Mean nearest-neighbour distance and effective hole mass for a set of crystals that contain oxygen

For 9 crystals that contain oxygen, we calculated the mean nearest-neighbour distance and effective hole mass with LDA+U, using SIESTA. The results are collected in the table below.

```
crystal            mean nearest-neighbour distance (Å)  hole mass (mₑ)
TiSnPb2O6 (Fm-3m)                                 2.13            0.52
BaCaTiO4 (I4mm)                                   2.10            1.36
TiPbBi2O6 (R3)                                    2.09            0.91
VCrCl2O2 (Pmm2)                                   2.09            2.05
HfTiPb2O6 (P4mm)                                  2.08            0.49
NbBiO4 (I4_1/amd)                                 1.93            0.63
SnSiO4 (Pmmm)                                     1.87            1.60
Si3SnO8 (Immm)                                    1.80            1.32
LiV4BiO12 (P-1)                                   1.79            0.87
```

The effective hole mass ranges from 0.49 mₑ for HfTiPb2O6 to 2.05 mₑ for VCrCl2O2. For these crystals, knowing the effective hole mass tells you little about the mean nearest-neighbour distance. Not every crystal here is known to be makeable. Calculations of this kind cannot show that, and some of these crystals exist only on paper.